**Oxygen interstitials in crystals that contain palladium, defect formation energy, maximum shift of a host atom and density of states near the Fermi level**

This entry lists 6 oxygen interstitials in crystals that contain palladium together with their defect formation energy, maximum shift of a host atom and density of states near the Fermi level, which I obtained from r2SCAN calculations in the unnamed plane-wave code.

```
crystal     crystal structure                            defect  defect formation energy (eV)  max. shift of a host atom (Å)  DOS within 0.4 eV of the Fermi level (states/eV per atom)
Hf2Pd            antifluorite  O interstitial, cell of 25 atoms                          -3.3                            0.1                                                      1.109
LaPd2Ge2               I4/mmm  O interstitial, cell of 26 atoms                          -2.0                            0.4                                                      0.477
La3Pd4                    R-3  O interstitial, cell of 29 atoms                          -3.9                            0.2                                                      0.512
Pd2PtIrSi4                 Pm  O interstitial, cell of 33 atoms                          -1.1                            0.5                                                      0.190
LaPd2Sb2               P4/nmm  O interstitial, cell of 31 atoms                          -1.7                            0.4                                                      0.402
ScPd6Sb                P4/mmm  O interstitial, cell of 33 atoms                           0.1                            0.3                                                      0.403
```

Crystals with a higher defect formation energy mostly have a lower density of states near the Fermi level, though not without exceptions. An exception I find is the O interstitial in Hf2Pd, whose defect formation energy (-3.3 eV) is higher than that of the O interstitial in La3Pd4 (-3.9 eV) while its density of states near the Fermi level (1.109 states/eV per atom) is higher than that of the O interstitial in La3Pd4 (0.512 states/eV per atom).

For the defect energies I assume neutral defects and atoms exchanged with the pure elements.